The 19 crystals of two elements in the table below are compared by their longitudinal speed of sound, density and Young's modulus, which were computed with LAMMPS at the EAM level.

```
crystal	structure	longitudinal speed of sound (km/s)	density (g/cm³)	Young's modulus (GPa)
Cu4Pt	R-3m	4.0	12.18	111.4
AlAg3	Cu3Au type	4.0	8.63	82.8
NiAg2	Immm	4.2	9.84	102.8
TaCu5	P6_322	4.2	11.20	129.5
CoAg3	Cu3Au type	4.3	10.16	124.4
AlPd3	Cu3Au type	4.7	9.48	118.7
CoCu3	Pmm2	4.8	8.81	140.7
TaW3	P2/m	4.9	18.66	338.5
TaMo	CsCl type	4.9	13.75	229.6
NiCu6	C2/m	4.9	8.88	142.7
CoW7	Cmmm	5.0	17.94	347.6
Co3Pd	R-3m	5.2	9.57	160.4
W3Mo	Fm-3m	5.4	16.91	378.4
Ni5Cu3	R-3m	5.4	8.96	203.6
FeCo	CsCl type	5.8	8.38	183.0
Fe6Co	C2/m	5.9	8.03	203.0
ReW3	P2/m	6.0	20.28	537.0
WMo6	C2/m	6.3	11.48	335.4
AgMo3	Pm-3n	6.4	9.91	295.8
```

The Young's modulus ranges from 82.8 GPa for AlAg3, which has the lowest Young's modulus, up to 537.0 GPa for ReW3, which has the highest Young's modulus. The Young's modulus and the longitudinal speed of sound appear to be linked, since a higher Young's modulus generally comes with a higher longitudinal speed of sound in this set. Not all crystals fit this pattern, as the case of TaW3 and FeCo shows: the Young's modulus of TaW3 is higher (338.5 GPa against 183.0 GPa), while its longitudinal speed of sound is lower (4.9 km/s against 5.8 km/s). With a Young's modulus of 338.5 GPa, TaW3 is very close to WMo6 at 335.4 GPa, yet the longitudinal speed of sound of TaW3 is 4.9 km/s compared with 6.3 km/s for WMo6. Taking only the 5 crystals that contain tungsten, the mean Young's modulus is 387.4 GPa, while for the remaining crystals it is 159.2 GPa.